# Computed refractive index at 589 nm, volume per atom and density for a set of crystals that contain oxygen

This table contains calculated refractive index at 589 nm, volume per atom and density for 6 crystals that contain oxygen. Method: PBEsol. Code: VASP.

```
crystal    structure  refractive index at 589 nm  volume per atom (Å³)  density (g/cm³)
Li3NbO4        I-43m                       2.238                 9.184              4.0
NbO2            Pbca                       2.134                11.466              6.0
BaTi2PbO6       P4mm                       3.015                12.489              7.1
CdO        rock salt                       2.702                13.038              8.2
CrW3O12         I4mm                       2.958                13.555              6.1
Ca3SiO         Pm-3m                       3.747                20.201              2.7
```

Ca3SiO has the highest refractive index at 589 nm in the table, 3.747. The lowest is that of NbO2, 2.134. Crystals with a higher refractive index at 589 nm tend to have a larger volume per atom. Counter to this, Li3NbO4 combines a higher refractive index at 589 nm than NbO2 (2.238 against 2.134) with a smaller volume per atom (9.184 Å³ against 11.466 Å³).